In the table that follows, 13 films that contain zinc are listed together with their ionisation energy, band gap and electron affinity, as calculated with LDA in VASP 6.6.1. The structures used here had previously been relaxed with HSE06.

| crystal | crystal structure | film | ionisation energy (eV) | band gap (eV) | electron affinity (eV) |
|---|---|---|---|---|---|
| ZrZnN2(11-20) | P3m1 | 9.8 Å | 4.7 | 2.16 | 2.56 |
| LaZnPO(100) | P4/nmm | 12.0 Å | 4.0 | 1.03 | 3.01 |
| Mg2ZnSe2S(100) | Cmc2_1 | 18.5 Å | 6.2 | 2.34 | 3.83 |
| Sr2ZnCu2S2O2(100) | I4/mmm | 7.9 Å | 4.5 | 0.61 | 3.85 |
| Zn4BeTe2Se3(100) | Imm2 | 8.1 Å | 5.5 | 1.56 | 3.97 |
| MgZnSe2(110) | I-42d | 8.2 Å | 6.2 | 2.19 | 4.00 |
| ZnAl4As4Se(11-20) | R3m | 8.0 Å | 5.6 | 1.26 | 4.35 |
| CdZnS2(110) | I-42d | 7.9 Å | 6.2 | 1.83 | 4.40 |
| Zn2GaNO2(100) | Cmc2_1 | 9.6 Å | 5.9 | 1.44 | 4.47 |
| ZnSiO3(11-20) | R-3 | 9.5 Å | 7.5 | 2.93 | 4.53 |
| Zn3Hg2Se5(100) | Imm2 | 6.2 Å | 5.8 | 1.19 | 4.57 |
| ZnGeO3(100) | Pnma | 10.1 Å | 7.0 | 1.65 | 5.30 |
| ZnMoO4(110) | P2/c | 7.2 Å | 8.2 | 2.67 | 5.57 |

Crystals with a larger band gap tend to have a higher ionisation energy as well. Comparison of ZrZnN2(11-20) with Zn2GaNO2(100) shows a departure from this pattern. The band gap of ZrZnN2(11-20) is larger (2.16 eV compared with 1.44 eV), whereas its ionisation energy is lower (4.7 eV compared with 5.9 eV). Mg2ZnSe2S(100) and ZnGeO3(100) constitute a further case in which the tendency is not obeyed. Despite the larger band gap of Mg2ZnSe2S(100) (2.34 eV, as against 1.65 eV), the ionisation energy calculated for Mg2ZnSe2S(100), 6.2 eV, is lower than the 7.0 eV of ZnGeO3(100). The values of the band gap extend from 0.61 eV, obtained for Sr2ZnCu2S2O2(100), up to 2.93 eV, obtained for ZnSiO3(11-20).